Calculations with r2SCAN+D3(BJ) in the unnamed code gave the distance to the site's neighbours, change in volume per atom and substitution energy of 14 bromine-doped crystals. The table below shows the results.

| crystal | crystal structure | defect | mean distance to neighbours (Å) | change in volume (%) | substitution energy (eV) |
|---|---|---|---|---|---|
| Zr3Te2 | I4/mmm | Br-doped, cell of 25 atoms | 2.866 | -0.72 | -0.1 |
| HfSeS | P-3m1 | Br-doped, cell of 48 atoms | 2.773 | -0.20 | -0.1 |
| VMo3Te8 | Pm | Br-doped, cell of 24 atoms | 2.550 | 0.35 | -0.5 |
| Bi2Sb4Te9 | Cm | Br-doped, cell of 30 atoms | 3.262 | 0.38 | -0.3 |
| WMoS4 | P-3m1 | Br-doped, cell of 48 atoms | 2.643 | 0.44 | 2.1 |
| Bi3Se4 | R-3m | Br-doped, cell of 28 atoms | 3.180 | 1.00 | 0.3 |
| SiS2 | CdI2 type | Br-doped, cell of 54 atoms | 2.619 | 1.21 | 0.7 |
| Sb8Se3 | R-3m | Br-doped, cell of 33 atoms | 3.094 | 1.34 | 0.0 |
| Zr3PtTe4S4 | Pm | Br-doped, cell of 24 atoms | 2.992 | 1.47 | 0.0 |
| TiS2 | CdI2 type | Br-doped, cell of 27 atoms | 2.670 | 1.93 | -0.3 |
| TaS2 | R-3m | Br-doped, cell of 24 atoms | 2.740 | 2.04 | 0.3 |
| SnS2 | CdI2 type | Br-doped, +1.6% biaxial strain in the (0001) plane, cell of 27 atoms | 2.876 | 2.29 | 0.1 |
| Zn2TeSe | P2 | Br-doped, cell of 24 atoms | 2.973 | 2.47 | 0.9 |
| ZrMo3Te8 | Pm | Br-doped, cell of 24 atoms | 2.810 | 3.16 | -0.6 |

Br-doped WMoS4 has the highest substitution energy in the table (2.1 eV). The lowest belongs to Br-doped ZrMo3Te8 (-0.6 eV). In this table, the change in volume per atom and the substitution energy show no clear relation.

Each defect is neutral. Its energy is given for atoms exchanged with the pure elements.